Table of lattice parameter a and density of states near the Fermi level, calculated with PBEsol in GPAW, covering 6 crystals of space group I4/m that contain copper.

```
crystal      a (Å)  DOS within 0.2 eV of the Fermi level (states/eV per atom)
Ba2CuMoSe6  6.4405                                                        0.5
Al4Cu       6.1940                                                        0.4
AlCu4       5.7661                                                        0.3
Sr2CuWO6    5.3608                                                        0.3
Ba2CuWSe6   6.5828                                                        0.6
Ba2CuTeSe6  6.6897                                                        0.2
```

The density of states near the Fermi level does not follow the lattice parameter a in any obvious way across these crystals. Mean lattice parameter a: 6.5710 Å for the 3 crystals that contain selenium, 5.7736 Å for the rest.